**Crystals of space group R3 that contain oxygen: lattice parameter c, formation energy and band gap**

The table below lists the lattice parameter c, formation energy and band gap of 7 crystals of space group R3 that contain oxygen, calculated with HSE06 in the unnamed code.

<table>
<tr><th>crystal</th><th>c (Å)</th><th>formation energy (eV/atom)</th><th>band gap (eV)</th></tr>
<tr><td>Cd2BiSbO6</td><td>14.5998</td><td>-1.212</td><td>2.9</td></tr>
<tr><td>CdBiO3</td><td>14.8448</td><td>-0.956</td><td>1.9</td></tr>
<tr><td>CdSbO3</td><td>14.6844</td><td>-1.174</td><td>2.2</td></tr>
<tr><td>Li2TaNbO6</td><td>13.8097</td><td>-2.729</td><td>5.2</td></tr>
<tr><td>TaNbAg2O6</td><td>13.8030</td><td>-2.013</td><td>3.6</td></tr>
<tr><td>TaNbH2O6</td><td>14.3712</td><td>-1.964</td><td>3.9</td></tr>
<tr><td>Na2TaNbO6</td><td>13.6844</td><td>-2.659</td><td>4.3</td></tr>
</table>

- Of the crystals in the table, CdBiO3 has the highest formation energy (-0.956 eV/atom) and Li2TaNbO6 the lowest formation energy (-2.729 eV/atom).
- Crystals with a larger band gap tend to have a lower formation energy, although the trend is not perfect.
- The trend does not hold everywhere. Compare TaNbH2O6 and TaNbAg2O6, with a band gap of 3.9 eV and 3.6 eV respectively. Although TaNbH2O6 has the larger band gap, its formation energy of -1.964 eV/atom is higher than the -2.013 eV/atom found for TaNbAg2O6.
- The 4 crystals that contain niobium have a mean formation energy of -2.341 eV/atom, compared with -1.114 eV/atom for the others.